**Point defects in crystals that contain gallium: density of states near the Fermi level and defect formation energy**

This table holds calculated density of states near the Fermi level and defect formation energy for 12 point defects in crystals that contain gallium. The method is r2SCAN, the program GPAW.

| crystal | crystal structure | defect | DOS within 0.4 eV of the Fermi level (states/eV per atom) | defect formation energy (eV) |
|---|---|---|---|---|
| GaB2As3 | P3m1 | F interstitial, cell of 37 atoms | 0.058 | −2.5 |
| Li2Ga2SiGe | P-4m2 | Ga-on-Si antisite, cell of 24 atoms | 0.103 | −0.3 |
| Ga2InSb2As | P3m1 | As-on-Ga antisite (next to 4 Sb), cell of 24 atoms | 0.138 | 1.7 |
| Ga2SbAs | P3m1 | Cu interstitial, cell of 37 atoms | 0.158 | 1.7 |
| GaSb | I-4m2 | Sb vacancy, cell of 31 atoms | 0.394 | 1.2 |
| GaIn2Te3 | Immm | Te vacancy (site 1 of 2), cell of 29 atoms | 0.411 | 1.8 |
| YGa2 | P6/mmm | Y vacancy, cell of 23 atoms | 0.414 | 1.9 |
| GaFe3Ge2 | P6/mmm | B interstitial, cell of 37 atoms | 0.456 | 2.3 |
| Ti3Be2Ga | P-3m1 | Ga-on-Be antisite, cell of 36 atoms | 0.658 | −0.3 |
| Hf5Ga3 | P6_3/mcm | Ga interstitial, cell of 33 atoms | 0.683 | 0.3 |
| GaRu | CsCl type | Ru vacancy, cell of 31 atoms | 0.691 | 0.7 |
| Zr2Ga | I4/mcm | Zr-on-Ga antisite, cell of 24 atoms | 0.836 | 0.7 |

No clear link between defect formation energy and density of states near the Fermi level appears in these data. The highest defect formation energy in the table belongs to the B interstitial in GaFe3Ge2, 2.3 eV, the lowest to the F interstitial in GaB2As3, −2.5 eV.

The defects are neutral, and their energies refer to atoms exchanged with the pure elements.